We ran MACE-MPA-0+D3(BJ) in MACE on 17 crystals of space group P3m1. What came out is the density and maximum zone-centre phonon frequency without LO shift you see in the table. The mean atomic mass isn't a calculated result. It follows straight from the formula.

\begin{tabular}{lrrr}
\hline
crystal & density (g/cm³) & max. phonon at Γ, no LO shift (cm⁻¹) & mean atomic mass (u) \\
\hline
Zn3Hg3Te5O & 6.87 & 461.15 & 120.99 \\
VSnS4 & 4.19 & 360.87 & 49.65 \\
Zr2SeS3 & 4.30 & 319.66 & 59.60 \\
ZnHg2Te2S & 6.97 & 243.12 & 125.64 \\
SiGeN2 & 4.14 & 727.56 & 32.18 \\
AlGa2P3 & 3.55 & 448.06 & 43.23 \\
ZnCdSeS & 4.98 & 271.76 & 72.21 \\
Al4GaInN6 & 4.58 & 813.06 & 31.38 \\
In2Se2S & 5.60 & 263.05 & 83.93 \\
MgHg2PbS4 & 5.84 & 319.44 & 95.12 \\
AlGaPN & 3.84 & 601.79 & 35.42 \\
Mg3BeO4 & 2.81 & 916.44 & 18.24 \\
Cd4Pb2SeS5 & 5.26 & 279.78 & 91.94 \\
ZnHgS2 & 6.07 & 324.94 & 82.52 \\
HfTiSi2C4 & 5.58 & 705.38 & 41.32 \\
In2TeSe & 5.57 & 204.27 & 109.05 \\
Mg3ZnSe4 & 3.73 & 332.22 & 56.77 \\
\hline
\end{tabular}

Put the mean atomic mass next to the maximum zone-centre phonon frequency without LO shift. Mostly, when one goes up, the other goes down. But look at Zn3Hg3Te5O and ZnCdSeS. Zn3Hg3Te5O has the higher mean atomic mass, 120.99 u against 72.21 u. Yet its maximum zone-centre phonon frequency without LO shift is higher: 461.15 cm⁻¹ against 271.76 cm⁻¹. For the maximum zone-centre phonon frequency without LO shift, the two ends are Mg3BeO4 at 916.44 cm⁻¹ and In2TeSe at 204.27 cm⁻¹. Now group them. Crystals that contain nitrogen: 3 of them, mean maximum zone-centre phonon frequency without LO shift 714.14 cm⁻¹. All the others: mean maximum zone-centre phonon frequency without LO shift 389.30 cm⁻¹.